We report here the density and bulk modulus of 9 crystals of two elements, as calculated at the LDA level in VASP.

| crystal | structure | density (g/cm³) | bulk modulus (GPa) |
|---|---|---|---|
| MnMo | CsCl type | 9.91 | 303.15 |
| InAs | Pa-3 | 6.32 | 59.41 |
| HgSe | zinc blende | 8.24 | 57.61 |
| InN | zinc blende | 7.07 | 145.55 |
| HfIr3 | Cu3Au type | 21.05 | 326.01 |
| MnZn | CsCl type | 8.18 | 159.88 |
| MgTe | zinc blende | 3.88 | 38.88 |
| YN | rock salt | 6.10 | 181.25 |
| LiMg | CsCl type | 1.37 | 28.76 |

- In general, the density tends to be higher where the bulk modulus is higher.
- This tendency is not without exceptions. YN has a higher bulk modulus than HgSe (181.25 GPa against 57.61 GPa), yet its density is lower (6.10 g/cm³ against 8.24 g/cm³).
- The highest density in the table is that of HfIr3 (21.05 g/cm³), and the lowest is that of LiMg (1.37 g/cm³).